**Results for crystals with the zinc-blende structure: formation energy, density and lattice parameter a**

For 14 crystals with the zinc-blende structure, the table gives the formation energy, density and lattice parameter a as calculated with PET-OMat-S in UPET. Unlike the other columns, the mean atomic mass is taken from the formula, not from the calculations.

```
crystal  formation energy (eV/atom)  density (g/cm³)  mean atomic mass (u)   a (Å)
PtSi                         -0.417             9.29                   112  5.4230
CdSb                          0.170             5.54                   117  6.5483
PtS                           0.007             9.53                   114  5.4089
AgSe                          0.076             5.84                    93  5.9663
RuGe                          0.548             6.95                    87  5.4962
CoSi                          0.369             4.40                    44  5.0829
HfC                          -0.376             9.91                    95  5.0351
AgS                           0.142             5.03                    70  5.6957
GeSn                          0.033             5.30                    96  6.2140
AgTe                          0.042             6.16                   118  6.3330
MgTe                         -0.881             3.65                    76  6.5132
CoGe                          0.481             5.99                    66  5.2650
PdGe                         -0.021             6.60                    90  5.6471
WP                            0.565             8.91                   107  5.4310
```

The table shows no clear relation between mean atomic mass and formation energy. For AgS 0.142 eV/atom, AgSe 0.076 eV/atom, AgTe 0.042 eV/atom, the formation energy decreases each time the changing element is replaced by the one below it in the group.